## Calculated change in volume per atom and distance to the site's neighbours for point defects in crystals that contain zinc

This table lists change in volume per atom and distance to the site's neighbours for 10 point defects in crystals that contain zinc, all calculated with PET-MAD-S 1.6 in UPET.

```
crystal,crystal structure,defect,change in volume (%),mean distance to neighbours (Å)
MgZn2CdO4,Pm,"B-doped, cell of 32 atoms",-4.106,1.52
MgZnO2,R3m,25% Al,-1.362,1.82
ZnCuSe2,R3m,7.14% P,-1.207,2.28
Zn2SeS,P3m1,5.56% Al,0.475,2.34
Zn5Se2S3,R3m,6.67% Ga,0.676,2.37
Cu2ZnSnS4,I-4,"Sb-doped, cell of 32 atoms",0.701,2.54
ZnAs,Pbca,12.5% Ga,0.728,2.59
LaYZn5Pd5,P3m1,"Al-doped, cell of 36 atoms",0.306,2.67
ZnAl6Pd,Pmmm,25% Au,0.878,2.77
ZnCd3S4,P-43m,"Br-doped, cell of 32 atoms",1.509,2.81
```

- Roughly speaking, crystals with a larger change in volume per atom tend to have a larger distance to the site's neighbours too.
- One exception is Zn5Se2S3 with 6.67% Ga against Al-doped LaYZn5Pd5: Zn5Se2S3 with 6.67% Ga has the larger change in volume per atom (0.676 % versus 0.306 %), but its distance to the site's neighbours is smaller, 2.37 Å versus 2.67 Å.
- The range of distance to the site's neighbours runs from 1.52 Å for B-doped MgZn2CdO4 up to 2.81 Å for Br-doped ZnCd3S4.